# Crystals that contain aluminium: elastic constant C33, Young's modulus, bulk modulus and elastic constant C44

The table below lists the elastic constant C33, Young's modulus, bulk modulus and elastic constant C44 of 9 crystals that contain aluminium. I calculated all values with MACE-MPA-0 in MACE 0.3.16.

\begin{tabular}{lrrrr}
\hline
crystal & C33 (GPa) & Young's modulus (GPa) & bulk modulus (GPa) & C44 (GPa) \\
\hline
ZrTa8AlC6 (P-6m2) & 391 & 244.8 & 254.57 & 58 \\
Sc2AlInN4 (I4/mmm) & 352 & 321.1 & 202.66 & 145 \\
TiAlMoC (P6\_3mc) & 329 & 269.2 & 196.01 & 111 \\
NbAlNiRu (P4mm) & 215 & 160.1 & 193.32 & 70 \\
NbAl5Rh4 (P4/mmm) & 263 & 236.5 & 188.64 & 117 \\
Al3NiPt4 (P3m1) & 337 & 144.0 & 173.11 & 61 \\
Al3AsP2 (I-4m2) & 127 & 109.7 & 93.37 & 58 \\
CrAl5 (P6\_322) & 158 & 127.2 & 85.87 & 53 \\
AlCd2CuSe4 (I-4) & 58 & 46.0 & 49.45 & 26 \\
\hline
\end{tabular}

Crystals with a higher bulk modulus mostly have a higher Young's modulus as well. There are exceptions, such as ZrTa8AlC6 and Sc2AlInN4: ZrTa8AlC6 has the higher bulk modulus (254.57 GPa against 202.66 GPa), yet its Young's modulus is lower (244.8 GPa against 321.1 GPa).